# Calculated band gaps for crystals that contain hafnium

We calculated band gaps for 9 crystals that contain hafnium. The method was LDA and the program was Quantum ESPRESSO 7.5. The results are collected in the table below. The crystal structures were relaxed beforehand with HSE06, a different method from the one used for these values. Unlike the other columns, the mean atomic mass was not computed. It is simply read off from the formula.

| crystal | structure | mean atomic mass (u) | band gap (eV) |
|---|---|---|---|
| BaHfAl2O6 | R32 | 46.58 | 3.21 |
| Hf2SiGeO8 | I-4m2 | 48.81 | 4.94 |
| HfO2 | P4_2/nmc | 70.16 | 4.57 |
| HfO2 | Pca2_1 | 70.16 | 4.36 |
| SrHf2PbO6 | Imm2 | 74.78 | 3.44 |
| BaHf2PbO6 | Imm2 | 79.75 | 3.60 |
| BaHfN2 | P4/nmm | 85.96 | 1.20 |
| HfPbN2 | P4/nmm | 103.43 | 0.68 |
| HfSe2 | Pca2_1 | 112.14 | 0.72 |

For most crystals here, the mean atomic mass and the band gap change in opposite directions. A higher mean atomic mass usually comes with a smaller band gap. HfO2 (P4_2/nmc) and BaHfAl2O6 go against this tendency. HfO2 (P4_2/nmc) has the higher mean atomic mass of the two (70.16 u and 46.58 u), but its band gap of 4.57 eV is larger than that of BaHfAl2O6, which is 3.21 eV. Of the crystals in the table, 6 contain oxygen. These have a mean band gap of 4.02 eV. The other crystals have a mean of 0.87 eV.